**Calculated mean nearest-neighbour distance and density of crystals that contain oxygen**

Below are the mean nearest-neighbour distance and density of 12 crystals that contain oxygen, all calculated in Quantum ESPRESSO at the PBEsol level.

| crystal | structure | mean nearest-neighbour distance (Å) | density (g/cm³) |
|---|---|---|---|
| TiZnO3 | R-3c | 1.93 | 5.26 |
| Li7HfO6 | R3 | 1.92 | 4.02 |
| SrHf3O6 | R32 | 2.08 | 9.38 |
| NaBiO3 | R-3 | 2.16 | 6.40 |
| ZnHgS2O8 | Pm | 1.60 | 5.28 |
| LiHf2AlO6 | Pmm2 | 1.97 | 6.40 |
| Mg4SiSnO8 | P3m1 | 1.86 | 3.90 |
| Sr2TiNbO6 | I4/m | 2.11 | 5.54 |
| BaCaTiNbO6 | Pmmm | 2.14 | 5.48 |
| GaInO2 | R3m | 1.97 | 5.63 |
| MgCd3O4 | Cmmm | 2.25 | 7.24 |
| LiLaTa2O7 | I-4m2 | 2.01 | 6.98 |

The density mostly rises with the mean nearest-neighbour distance: a larger mean nearest-neighbour distance tends to come with a higher density. BaCaTiNbO6 goes against this: its mean nearest-neighbour distance is larger than that of LiHf2AlO6 (2.14 Å against 1.97 Å), yet its density is lower (5.48 g/cm³ against 6.40 g/cm³).